Point defects in crystals that contain nitrogen: maximum gap near the Fermi level, defect formation energy and maximum shift of a host atom

We calculated the maximum gap near the Fermi level, defect formation energy and maximum shift of a host atom for 17 point defects in crystals that contain nitrogen, using PBEsol in VASP, and collected the results in the table that follows.

| crystal | crystal structure | defect | max. gap near the Fermi level (eV) | defect formation energy (eV) | max. shift of a host atom (Å) |
|---|---|---|---|---|---|
| ScInN2 | R-3m | Sc-on-In antisite, cell of 28 atoms | 1.682 | -4.381 | 0.059 |
| Si2GeN4 | Cc | Si-on-Ge antisite, cell of 28 atoms | 3.410 | -2.436 | 0.091 |
| SiGe4SnN8 | C2/m | Si-on-Ge antisite (6-fold site), cell of 28 atoms | 1.478 | -2.261 | 0.072 |
| SrMg2N2 | P4mm | Li interstitial, cell of 31 atoms | 0.968 | 0.775 | 0.435 |
| GaN | wurtzite | F interstitial, cell of 37 atoms | 1.989 | 1.207 | 0.117 |
| AlIn5N6 | R3 | N vacancy (site 4 of 4), cell of 23 atoms | 0.843 | 1.466 | 0.122 |
| AlGaInN3 | P3m1 | H interstitial, cell of 25 atoms | 0.645 | 1.712 | 0.162 |
| Si3GeSn2N8 | Pm | Ge-on-Si antisite (site 2 of 3), cell of 28 atoms | 1.810 | 2.104 | 0.100 |
| Na3BN2 | P2_1/c | N interstitial, cell of 25 atoms | 0.770 | 2.279 | 0.396 |
| SiGe5N8 | R-3m | N vacancy (next to 4 Ge), cell of 27 atoms | 0.706 | 2.811 | 0.153 |
| GaInN2 | Cm | N interstitial, cell of 37 atoms | 0.466 | 3.179 | 0.566 |
| Y2AlN3 | R3 | N vacancy (next to 1 Al and 3 Y), cell of 23 atoms | 0.835 | 4.090 | 0.106 |
| Si3Ge3N8 | P-6 | Ge interstitial, cell of 29 atoms | 2.652 | 4.981 | 0.079 |
| Sr3GaN3 | P6_3/m | Sr vacancy, cell of 27 atoms | 0.409 | 5.205 | 0.378 |
| ScAlN2 | P4/mmm | Al vacancy, cell of 31 atoms | 0.567 | 6.267 | 0.237 |
| MgSiN2 | P3m1 | Si vacancy, cell of 35 atoms | 1.829 | 7.460 | 0.353 |
| YAl2InN4 | P3m1 | Y vacancy, +3% biaxial strain in the (0001) plane, cell of 31 atoms | 0.547 | 9.280 | 1.098 |

Of all the crystals here, the maximum gap near the Fermi level is largest for the Si-on-Ge antisite in Si2GeN4 (3.410 eV) and smallest for the Sr vacancy in Sr3GaN3 (0.409 eV). On the whole, the larger the maximum shift of a host atom, the smaller the maximum gap near the Fermi level, as a rule rather than without fail. An exception is the Si vacancy in MgSiN2: its maximum shift of a host atom is larger than that of the N vacancy in Y2AlN3 (0.353 Å against 0.106 Å), yet its maximum gap near the Fermi level is larger (1.829 eV against 0.835 eV). The 6 crystals that contain silicon have a mean maximum gap near the Fermi level of 1.981 eV, while the others average 0.884 eV. The defects here are neutral, and their energies are for atoms exchanged with the pure elements.